## A computational survey of electron affinity and ionisation energy in films that contain sulfur

Using GPAW at the PBEsol level, I obtained the electron affinity and ionisation energy for 7 films that contain sulfur, as tabulated below.

```
crystal         crystal structure                    film  electron affinity (eV)  ionisation energy (eV)
TiCu4S4(001)                I-42m                  10.5 Å                    4.77                    5.63
ZnBeTeS(010)                   Cm                   7.7 Å                    3.47                    5.73
Zn3Se2S(10-10)                  –  10 Å, S at the surface                    4.02                    5.86
Pb3SeS2(11-20)              P-3m1                   8.4 Å                    3.47                    4.64
AgAuS(100)                   Cmcm                   8.9 Å                    4.40                    5.45
Ru2Te3S(010)                    –  13 Å, S at the surface                    4.80                    4.88
Zn5SeS4(100)                 Imm2                   5.7 Å                    3.71                    5.92
```

No consistent trend links the ionisation energy to the electron affinity among these crystals.